We worked through 8 sheets that contain tellurium in SevenNet, computing the layer spacing and mean nearest-neighbour distance of each with SevenNet-l3i5+D3(BJ), and the results went into the table below.

| crystal | form | layer spacing (Å) | mean nearest-neighbour distance (Å) |
|---|---|---|---|
| GaInTe2 | turned 180°, Te over In | 8.63 | 2.698 |
| Al2TeSe | 4 layers | 8.68 | 2.557 |
| GaIn3Te2Se2 | 2 layers | 8.71 | 2.651 |
| Sb2Te2S | 2 layers | 9.43 | 2.902 |
| ScSbTeSe2 | 2 layers | 9.63 | 2.791 |
| Bi2Te2S | 2 layers | 9.66 | 2.973 |
| Sb4Te3Se3 | 3 layers | 9.73 | 2.913 |
| Sb2Te2Se | turned 180°, Se over a deeper Te | 10.01 | 2.947 |

On the whole, layer spacing and mean nearest-neighbour distance moved together here. Where the layer spacing was larger, the mean nearest-neighbour distance was mostly larger. Al2TeSe and GaInTe2 were among the cases that broke the trend. With 8.68 Å, Al2TeSe had a layer spacing that was larger than the 8.63 Å of GaInTe2, and still its mean nearest-neighbour distance of 2.557 Å was smaller than the 2.698 Å of GaInTe2. Sb2Te2Se stood out with the largest layer spacing of the set, 10.01 Å, and GaInTe2 with the smallest layer spacing, 8.63 Å. Averaged over the 4 crystals that contain antimony, the layer spacing came to 9.70 Å, and over the rest to 8.92 Å.